**Calculated effective electron mass and band gap of crystals of four elements**

This table brings together the effective electron mass and band gap of 7 crystals of four elements. The numbers come from calculations with WC in GPAW. We took structures that had already been relaxed with PBE. Mean atomic masses are included for reference. They come from the formulas, not from the calculations.

```
crystal,structure,electron mass (mₑ),band gap (eV),mean atomic mass (u)
Li2NbSbO6,R-3,0.7,2.6,32.5
BaHfAl2O6,P4/mmm,0.5,2.0,46.6
HfIn2GeO7,Cm,0.4,2.2,53.9
LaAl2BiO6,I-42m,0.3,2.4,49.8
MgCd2Se2S,Imm2,0.1,1.0,73.2
BiSbTe2Se,Cm,0.1,0.3,133.0
ZnAg2SiSe4,P1,0.1,0.4,78.1
```

On the whole, the mean atomic mass and the band gap run against each other: where the mean atomic mass is higher, the band gap tends to be smaller. Not every crystal fits, though. HfIn2GeO7 has a mean atomic mass of 53.9 u against 46.6 u for BaHfAl2O6, but its band gap, at 2.2 eV, is larger than the 2.0 eV of BaHfAl2O6. Splitting the table helps here: crystals that contain selenium (3 of them) average 0.6 eV in band gap, the remaining ones 2.3 eV.